Using PBE in Quantum ESPRESSO, we calculated the band gap, volume per atom and density of 6 crystals that contain barium, and the results are listed below. For mean atomic mass, the formula is all that is needed, so this column is not a calculated property.

| crystal | structure | band gap (eV) | mean atomic mass (u) | volume per atom (Å³) | density (g/cm³) |
|---|---|---|---|---|---|
| BaPd2 | cubic Laves | 0.00 | 117 | 22.14 | 8.756 |
| BaC8 | Fddd | 0.00 | 26 | 12.49 | 3.449 |
| BaMgTa2N4 | I-4m2 | 0.00 | 72 | 13.51 | 8.905 |
| BaTi2PbO6 | Fm-3m | 1.86 | 54 | 12.78 | 6.968 |
| BaZrSi3O9 | P-6c2 | 4.79 | 33 | 14.71 | 3.684 |
| Ba2PbO4 | Pbam | 1.14 | 78 | 18.53 | 6.989 |

The highest density in the table belongs to BaMgTa2N4 (8.905 g/cm³). The lowest density belongs to BaC8 (3.449 g/cm³). A higher mean atomic mass mostly comes with a higher density in this table, though not in every case. Exceptions exist. Take BaPd2: its mean atomic mass, 117 u, is higher than that of BaMgTa2N4, 72 u. Yet its density, 8.756 g/cm³, is lower than that of BaMgTa2N4, 8.905 g/cm³. To get density, divide the mean atomic mass (in u) by the volume per atom (in Å³), then multiply by 1.6605 for g/cm³.